### Young's modulus, minimum optical phonon frequency and mean nearest-neighbour distance in crystals of space group Cm that contain selenium

Listed are 7 crystals of space group Cm that contain selenium with their Young's modulus, minimum optical phonon frequency and mean nearest-neighbour distance, as calculated with PET-MAD-S 1.6 in UPET 0.3.1.

```
crystal      Young's modulus (GPa)  min. optical phonon at Γ (cm⁻¹)  mean nearest-neighbour distance (Å)
Hg10TeSe8S                   34.96                             15.6                               2.6650
Cd10TeSe8S                   40.88                             29.5                               2.6414
Cd5Hg5Se8S2                  37.41                             16.5                               2.6312
Pt2TeSe2S                    57.92                             82.2                               2.5099
VGaSb4Se10                   27.46                             12.6                               2.4747
ZnAg2SnSe3S                  42.03                             36.6                               2.4529
Zn10TeSe8S                   76.48                             49.9                               2.4373
```

The minimum optical phonon frequency broadly follows the Young's modulus: crystals whose Young's modulus is higher mostly have a higher minimum optical phonon frequency. Although the Young's modulus of Zn10TeSe8S is higher than that of Pt2TeSe2S (76.48 GPa against 57.92 GPa), its minimum optical phonon frequency is lower (49.9 cm⁻¹ against 82.2 cm⁻¹).

The minimum optical phonon frequency averages 44.3 cm⁻¹ among the 4 crystals that contain tellurium and 21.9 cm⁻¹ among the rest. Pt2TeSe2S has the highest minimum optical phonon frequency in the table, at 82.2 cm⁻¹, and VGaSb4Se10 the lowest, at 12.6 cm⁻¹.